Here you find 9 crystals that contain tin with their formation energy, density and mean nearest-neighbour distance, each calculated with rev-vdW-DF2 in VASP.

```
crystal             formation energy (eV/atom)  density (g/cm³)  mean nearest-neighbour distance (Å)
GeSn3AsS2Cl (Pm)                         -0.46            5.008                               2.5915
ReMoSn2S8 (P3m1)                         -0.39            5.344                               2.5082
Ge7SnSe8 (Cm)                            -0.27            5.442                               2.5997
Ge5Sn3TeSe7 (Pm)                         -0.30            5.675                               2.6495
GeSnO4 (P-3m1)                           -1.56            5.676                               2.0346
VMoSnSe6 (P3m1)                          -0.41            6.165                               2.5964
PtSn4Se8S2 (P3m1)                        -0.36            6.211                               2.6705
Cu2HgSnTe4 (I-42m)                       -0.10            6.495                               2.6494
SnBiSbTe4 (P2_1/m)                       -0.21            6.811                               3.0739
```

The mean nearest-neighbour distance is largest for SnBiSbTe4, at 3.0739 Å, and smallest for GeSnO4, at 2.0346 Å. Sort the table by formation energy, and the mean nearest-neighbour distance mostly increases along with it. Ge7SnSe8 and PtSn4Se8S2 go against the tendency. The formation energy of Ge7SnSe8 is higher (-0.27 eV/atom, compared with -0.36 eV/atom), and still its mean nearest-neighbour distance is smaller: 2.5997 Å compared with 2.6705 Å.